Crystals of space group P4/nmm, calculated minimum direct gap and lattice parameter a

Using VASP with rev-vdW-DF2, we computed the minimum direct gap and lattice parameter a of 10 crystals of space group P4/nmm. The table gives the values. We did not compute the mean atomic mass. It was obtained from the chemical formula.

```json
[
  {"crystal": "CaPbCl4", "minimum direct gap (eV)": 3.292, "a (Å)": 5.406, "mean atomic mass (u)": 65},
  {"crystal": "NaAgSe", "minimum direct gap (eV)": 0.215, "a (Å)": 4.637, "mean atomic mass (u)": 70},
  {"crystal": "Pb2TeSe", "minimum direct gap (eV)": 0.413, "a (Å)": 4.492, "mean atomic mass (u)": 155},
  {"crystal": "Bi2Se2O", "minimum direct gap (eV)": 0.815, "a (Å)": 4.062, "mean atomic mass (u)": 118},
  {"crystal": "ZnPb2O3", "minimum direct gap (eV)": 1.147, "a (Å)": 4.018, "mean atomic mass (u)": 88},
  {"crystal": "BiIO", "minimum direct gap (eV)": 1.762, "a (Å)": 4.014, "mean atomic mass (u)": 117},
  {"crystal": "BiBrO", "minimum direct gap (eV)": 2.285, "a (Å)": 3.945, "mean atomic mass (u)": 102},
  {"crystal": "BiClO", "minimum direct gap (eV)": 2.914, "a (Å)": 3.913, "mean atomic mass (u)": 87},
  {"crystal": "CaClF", "minimum direct gap (eV)": 5.594, "a (Å)": 3.875, "mean atomic mass (u)": 32},
  {"crystal": "LiHO", "minimum direct gap (eV)": 4.140, "a (Å)": 3.529, "mean atomic mass (u)": 8}
]
```

At the top of the range for minimum direct gap was CaClF with 5.594 eV. At the bottom was NaAgSe with 0.215 eV. The mean atomic mass and the minimum direct gap mostly moved in opposite directions: where the mean atomic mass was higher, the minimum direct gap was usually smaller. BiIO and NaAgSe went against the tendency. The mean atomic mass was higher for BiIO (117 u) than for NaAgSe (70 u), while the minimum direct gap of BiIO (1.762 eV) was larger than that of NaAgSe (0.215 eV). Taking only the 3 crystals that contain selenium gave a mean minimum direct gap of 0.481 eV. The other crystals averaged 3.019 eV.